### Crystals that contain barium: Young's modulus and bulk modulus

The table below lists Young's modulus and bulk modulus for 11 crystals that contain barium. All values were calculated at the MACE-MPA-0+D3(BJ) level with MACE.

| crystal | Young's modulus (GPa) | bulk modulus (GPa) |
|---|---|---|
| Ba2Ta2O7 (Fd-3m) | 196.10 | 144 |
| BaSrSeO (P4/mmm) | 74.14 | 48 |
| Ba2I2O (Cmmm) | 24.46 | 19 |
| Ba3ZrHf2O9 (Cmmm) | 242.34 | 162 |
| Ba3Zr2SnO9 (P4/mmm) | 217.93 | 149 |
| Ba2SnPbO6 (Fm-3m) | 179.87 | 129 |
| Ba3HfSn2O9 (P-3m1) | 224.83 | 145 |
| BaTiAl2O6 (P4/mmm) | 238.12 | 183 |
| Ba2Ca2BiAsS (I4mm) | 45.83 | 36 |
| BaHfSb2O8 (P-3m1) | 48.19 | 65 |
| BaYbPCl (R3m) | 54.30 | 34 |

BaTiAl2O6 has the highest bulk modulus in this set (183 GPa). The lowest value is that of Ba2I2O (19 GPa). A higher bulk modulus mostly goes with a higher Young's modulus in this set. A counterexample is Ba3Zr2SnO9 against Ba3HfSn2O9: its bulk modulus is higher (149 GPa against 145 GPa), but its Young's modulus of 217.93 GPa is lower than the 224.83 GPa of Ba3HfSn2O9.

Not all of these crystals are known to be obtainable, and calculations of this kind cannot settle this. Some exist only on paper.